**Crystals of space group I-4m2: formation energy, elastic constant C44 and Young's modulus**

This table gives calculated values of the formation energy, elastic constant C44 and Young's modulus for 12 crystals of space group I-4m2, with every calculation done in UPET 0.3.1 at the PET-OMAD-S level.

```
crystal	formation energy (eV/atom)	C44 (GPa)	Young's modulus (GPa)
GaIn2As3	-0.219	37	71.4
Ge3Sn5C2	0.480	33	78.6
In5Sb2P3	-0.114	30	59.7
NbAl2Ru	-0.355	48	148.5
TiTa2NbC4	-0.782	119	401.3
Al2GaAs2P	-0.430	50	96.8
Si9Ge	0.003	61	124.4
KNaPdH4	-0.268	6	22.4
In7SbAs6	-0.173	32	61.5
TiWMo2Si8	-0.537	160	331.8
ZrTa3Si4C8	0.100	52	172.3
AlGa2P3	-0.456	57	111.3
```

Of all the crystals in the table, TiTa2NbC4 has the highest Young's modulus at 401.3 GPa, while KNaPdH4 has the lowest Young's modulus at 22.4 GPa. There is a tendency in the table for a higher elastic constant C44 to go together with a higher Young's modulus, even if not every crystal fits it. Si9Ge does not follow this trend, however: its elastic constant C44 is higher than that of ZrTa3Si4C8 (61 GPa against 52 GPa), yet its Young's modulus, 124.4 GPa, is lower than the 172.3 GPa of ZrTa3Si4C8.